For 6 point defects in crystals that contain oxygen I calculated the change in volume per atom, distance to the site's neighbours and gap between filled and empty levels with PBEsol, running the calculations in the unnamed code. The results are in the table that follows.

| crystal | crystal structure | defect | change in volume (%) | mean distance to neighbours (Å) | gap between filled and empty levels (eV) |
|---|---|---|---|---|---|
| Ba2LaNbO6 | C2/m | Sr-doped, cell of 40 atoms | 0.2 | 2.422 | 0.00 |
| AlAsN2O | Cc | Cd-doped, cell of 30 atoms | 3.0 | 2.140 | 0.04 |
| Al2SiGeO7 | Cm | Sb-doped, cell of 44 atoms | 1.5 | 1.948 | 0.49 |
| MgZn5O6 | P3m1 | Cl-doped, cell of 36 atoms | 4.0 | 2.418 | 0.00 |
| PbTiO3 | P4mm | Li-doped, cell of 30 atoms | −0.3 | 2.112 | 0.00 |
| SrTi2PbO6 | Pmm2 | Sn-doped, cell of 40 atoms | 1.5 | 2.043 | 2.31 |

Crystals with a larger gap between filled and empty levels mostly have a smaller distance to the site's neighbours. Compare Cd-doped AlAsN2O with Li-doped PbTiO3. Although Cd-doped AlAsN2O has the larger gap between filled and empty levels, 0.04 eV against 0.00 eV, its distance to the site's neighbours of 2.140 Å is larger than that of Li-doped PbTiO3, 2.112 Å.